This table covers 8 films that contain sulfur. The columns give electron affinity, surface energy and band gap, calculated with PBEsol using GPAW 26.7.0.

\begin{tabular}{lrrrrr}
\hline
crystal & crystal structure & film & electron affinity (eV) & surface energy (J/m²) & band gap (eV) \\
\hline
Ga2GeS(110) & I-42d & 15.8 Å & 4.06 & 0.6 & 0.874 \\
Na4ZnCdS4(001) & I222 & 10.9 Å & 2.70 & 0.3 & 2.177 \\
CuSbS2(100) & Pnma & 9.0 Å & 4.83 & 0.4 & 0.319 \\
BaCa2S3(11-20) & P-3m1 & 6.2 Å & 2.44 & 0.9 & 1.429 \\
BeS(10-10) & wurtzite & 17.7 Å & 3.04 & 0.7 & 3.306 \\
Rb2S3(100) & Cmc2\_1 & 3.7 Å & 2.84 & 0.3 & 1.722 \\
ZnCd3Se3S(010) & Cm & 6.2 Å & 3.99 & 0.3 & 1.891 \\
Cd3Se2S(10-10) & P-3m1 & 6.8 Å & 3.88 & 0.6 & 0.431 \\
\hline
\end{tabular}

Between the surface energy and the band gap, this table shows no clear connection.